# Calculated formation energy, elastic constant C11 and lattice parameter a for crystals with the cubic perovskite structure

For 19 crystals with the cubic perovskite structure the formation energy, elastic constant C11 and lattice parameter a were computed with MACE-MPA-0, using MACE 0.3.16, and the results are listed below.

| crystal | formation energy (eV/atom) | C11 (GPa) | a (Å) |
|---|---|---|---|
| CaHfO3 | -3.406 | 350.5 | 4.10 |
| BaZrO3 | -3.381 | 285.3 | 4.26 |
| GdTiO3 | -3.196 | 355.7 | 3.92 |
| ScAlO3 | -3.004 | 421.1 | 3.63 |
| BaNbO3 | -2.914 | 287.0 | 4.15 |
| LuGaO3 | -2.482 | 335.2 | 3.80 |
| LiNbO3 | -2.464 | 375.4 | 3.99 |
| ZrSnO3 | -2.410 | 285.1 | 4.19 |
| YBO3 | -2.402 | 322.9 | 3.50 |
| TiSnO3 | -2.337 | 298.9 | 3.94 |
| CsNbO3 | -2.337 | 296.0 | 4.18 |
| BaSnO3 | -2.329 | 246.6 | 4.18 |
| TaPbO3 | -2.209 | 295.5 | 4.09 |
| SiPbO3 | -1.877 | 167.8 | 3.77 |
| SrPbO3 | -1.769 | 223.1 | 4.29 |
| SrHfS3 | -1.694 | 146.4 | 4.97 |
| CsPbCl3 | -1.644 | 45.6 | 5.75 |
| MgSnO3 | -1.624 | 312.2 | 4.02 |
| RbPbBr3 | -1.397 | 43.7 | 5.99 |

In most cases, a crystal whose elastic constant C11 is higher has a lattice parameter a that is smaller. CaHfO3 goes against this. Its elastic constant C11 is higher than that of SiPbO3 (350.5 GPa against 167.8 GPa), yet its lattice parameter a is larger (4.10 Å against 3.77 Å).